The table lists the volume per atom, density, minimum optical phonon frequency and formation energy of 13 crystals of space group P4/mmm. All values were calculated with SevenNet-l3i5 in SevenNet 0.13.0.

```
crystal    volume per atom (Å³)  density (g/cm³)  min. optical phonon at Γ (cm⁻¹)  formation energy (eV/atom)
LaSc2BiO6                13.666            6.486                             −211                     −2.6936
BaTiAl2O6                10.466            5.318                             −377                     −2.5320
Ca2ZnCdO4                13.093            5.104                             −180                     −2.0098
NaSr2AuO4                15.480            6.157                               58                     −1.7891
RbLaZr2S6                25.167            3.954                              −94                     −1.5713
RbLaSn2S6                25.534            4.254                              −38                     −0.8672
HfWCN                    11.408           14.132                             −269                     −0.5603
BaCa4Si3                 30.135            2.631                               50                     −0.4194
GeSnS2                   22.701            4.672                             −160                     −0.2845
Mg4GeSn                  24.215            3.298                               81                     −0.2166
Co2NiPt                  12.191           12.656                               62                     −0.0887
NaEuZn2                  25.264            5.023                               67                     −0.0642
NbRuN2                   10.741            8.580                             −238                     −0.0411
```

The density ranges from 2.631 g/cm³ for BaCa4Si3 to 14.132 g/cm³ for HfWCN. The table shows an inverse link. A higher density mostly comes with a smaller volume per atom. Co2NiPt does not fit the pattern when set beside BaTiAl2O6. Its density is higher (12.656 g/cm³ against 5.318 g/cm³). Its volume per atom is larger (12.191 Å³ against 10.466 Å³). Density is mean atomic mass divided by volume per atom. For Co2NiPt, the volume per atom is larger than for BaTiAl2O6. But the mean atomic mass is 92.91 u against 33.52 u. This is why Co2NiPt is denser. NaSr2AuO4 is another exception. Its density is higher than that of Ca2ZnCdO4, at 6.157 g/cm³ against 5.104 g/cm³. Yet its volume per atom is larger, at 15.480 Å³ against 13.093 Å³. The atoms of NaSr2AuO4 are heavier on average than those of Ca2ZnCdO4, at 57.40 u against 40.24 u. This outweighs the larger volume per atom of NaSr2AuO4. So NaSr2AuO4 is the denser crystal. For Ca2ZnCdO4 and NaEuZn2, the density is nearly the same, 5.104 g/cm³ against 5.023 g/cm³. The volume per atom differs clearly, 13.093 Å³ against 25.264 Å³. Imaginary phonon frequencies are written here with a negative sign. Their presence means that this form of the structure is not stable.